I ran PET-OMAD-S calculations in UPET 0.3.1 for 18 crystals of three elements, and the table collects the resulting volume per atom, transverse speed of sound and bulk modulus.

\begin{tabular}{lrrrr}
\hline
crystal & structure & volume per atom (Å³) & transverse speed of sound (km/s) & bulk modulus (GPa) \\
\hline
HfTa6C7 & Immm & 11.093 & 3.318 & 296 \\
ZrTiSi2 & P-6m2 & 17.483 & 3.765 & 123 \\
Zn3Cu5Au4 & P321 & 14.003 & 1.559 & 150 \\
CaMg2As2 & P-3m1 & 22.895 & 3.228 & 51 \\
Ca3MgS4 & Pm-3m & 21.231 & 3.981 & 61 \\
B6Sb5As & Cm & 17.059 & 3.433 & 105 \\
In2AsP & Imm2 & 21.481 & 2.187 & 69 \\
GePbSe2 & P4/mmm & 25.348 & 1.886 & 54 \\
LiIO3 & P6\_3 & 12.625 & 2.515 & 39 \\
Sn4Se3S5 & R3m & 24.117 & 2.274 & 38 \\
Zr3MoC4 & C2/m & 11.930 & 4.579 & 237 \\
Cu2AuSn & Ama2 & 15.661 & 1.534 & 108 \\
YAl2Si2 & P-3m1 & 19.589 & 3.335 & 80 \\
MgZnSe2 & Cm & 24.233 & 2.084 & 53 \\
MgZnSe2 & P4/mmm & 19.290 & 2.714 & 70 \\
GeSn4C3 & P-43m & 18.721 & 2.833 & 99 \\
Ag5PdSn2 & Pmm2 & 17.578 & 1.768 & 106 \\
YScCu2 & P4/mmm & 18.317 & 2.487 & 81 \\
\hline
\end{tabular}

HfTa6C7 has the highest bulk modulus, at 296 GPa, while Sn4Se3S5 has the lowest, at 38 GPa. On the whole, the volume per atom goes down as the bulk modulus goes up: where the bulk modulus is higher, the volume per atom is usually smaller. The trend does not hold everywhere. YAl2Si2 has a higher bulk modulus than LiIO3 (80 GPa vs. 39 GPa), and still its volume per atom (19.589 Å³) is larger than that of LiIO3 (12.625 Å³). Among the crystals, 3 contain carbon. Their average bulk modulus is 211 GPa, against 79 GPa for the rest of the table.